The table holds 8 films with (100) faces with their surface energy and mean nearest-neighbour distance, all calculated with rigid-ion Morse using LAMMPS.

| crystal | crystal structure | film | surface energy (J/m²) | mean nearest-neighbour distance (Å) |
|---|---|---|---|---|
| GeO2(100) | Pbcn | 6.6 Å | 2.793 | 1.7873 |
| SnO2(100) | P4_2/mnm | 4.8 Å | 2.168 | 1.9675 |
| MgZn2O3(100) | C2/m | 13.4 Å | 1.957 | 2.0532 |
| SnSiO4(100) | P-42_1m | 4.5 Å | 1.295 | 1.6645 |
| TiO2(100) | C2/m | 11.7 Å | 1.266 | 1.8280 |
| ScAlO3(100) | C2/m | 6.2 Å | 0.988 | 1.8157 |
| MgSiO3(100) | C2/m | 6.2 Å | 0.865 | 1.7079 |
| ZrTiO4(100) | Pmn2_1 | 3.9 Å | 0.830 | 1.8190 |

In these crystals the surface energy and the mean nearest-neighbour distance look unrelated. I get the smallest mean nearest-neighbour distance for SnSiO4(100) (1.6645 Å) and the largest mean nearest-neighbour distance for MgZn2O3(100) (2.0532 Å).